Computed defect formation energy, outward shift of the neighbours and maximum shift of a host atom across point defects in crystals that contain tungsten

This table gives the defect formation energy, outward shift of the neighbours and maximum shift of a host atom of 16 point defects in crystals that contain tungsten as calculated with PET-OMat-S in UPET 0.3.1.

\begin{tabular}{lrrrrr}
\hline
crystal & crystal structure & defect & defect formation energy (eV) & mean outward shift of neighbours (Å) & max. shift of a host atom (Å) \\
\hline
TiWSi2 & Pmm2 & Si vacancy (next to 6 Si, 2 Ti and 4 W), cell of 31 atoms & 2.368 & -0.05 & 0.13 \\
W3MoSi8 & P2/m & W vacancy (site 1 of 2), cell of 23 atoms & 3.581 & -0.05 & 0.07 \\
TaWMo & P3m1 & Mo vacancy, cell of 26 atoms & 3.933 & -0.04 & 0.14 \\
TaRuWMo & F-43m & Ta vacancy, cell of 31 atoms & 1.995 & -0.03 & 0.05 \\
W3Mo5 & Pmmm & Mo vacancy (site 2 of 4), cell of 31 atoms & 3.125 & -0.03 & 0.03 \\
TaWMoP3 & P3m1 & W-on-Ta antisite, cell of 24 atoms & 0.958 & -0.02 & 0.02 \\
Al10WMo & P312 & Mo-on-Al antisite (site 5 of 5), cell of 36 atoms & 1.032 & -0.02 & 0.03 \\
Ta2W2Si7Ge & Imm2 & Si vacancy (site 3 of 7), cell of 23 atoms & 2.222 & -0.01 & 0.14 \\
WMoSi4 & Cmme & Mo-on-W antisite, cell of 36 atoms & -0.478 & 0.00 & 0.00 \\
HfWCN & P3m1 & C-on-N antisite, cell of 36 atoms & 1.756 & 0.00 & 0.01 \\
WMo & C2/m & W-on-Mo antisite (next to 4 Mo and 4 W), cell of 24 atoms & 0.007 & 0.00 & 0.00 \\
WMo3Si4Ge4 & P4mm & W-on-Mo antisite (next to 5 Ge and 5 Si), cell of 24 atoms & 0.523 & 0.00 & 0.01 \\
TiW2CN2 & P-6m2 & N-on-C antisite, cell of 24 atoms & -0.070 & 0.01 & 0.01 \\
WMoN2 & P6\_3/mmc & Mo-on-W antisite, cell of 32 atoms & -0.554 & 0.01 & 0.02 \\
WSeS & – & W vacancy, sheet, cell of 35 atoms & 4.817 & 0.01 & 0.08 \\
NbW2CN2 & P3m1 & W vacancy (next to 3 C and 3 N), cell of 23 atoms & 2.785 & 0.08 & 0.09 \\
\hline
\end{tabular}

As a rule, where the maximum shift of a host atom is larger, the defect formation energy is higher too. Compare the Si vacancy in Ta2W2Si7Ge with the W vacancy in W3MoSi8: although the Si vacancy in Ta2W2Si7Ge has the larger maximum shift of a host atom, 0.14 Å as opposed to 0.07 Å, its defect formation energy (2.222 eV) is lower than that of the W vacancy in W3MoSi8 (3.581 eV).

The tendency is broken by the Mo-on-W antisite in WMoN2 and the W-on-Mo antisite in WMo as well. Here the larger maximum shift of a host atom belongs to the Mo-on-W antisite in WMoN2, 0.02 Å as opposed to 0.00 Å, whereas the defect formation energy is lower for the Mo-on-W antisite in WMoN2 (-0.554 eV) than for the W-on-Mo antisite in WMo (0.007 eV). Averaged over the 4 crystals that contain tantalum, the maximum shift of a host atom is 0.09 Å, and over the remaining ones it is 0.04 Å. Each defect is taken as neutral, and any atom added or removed is exchanged with the pure element.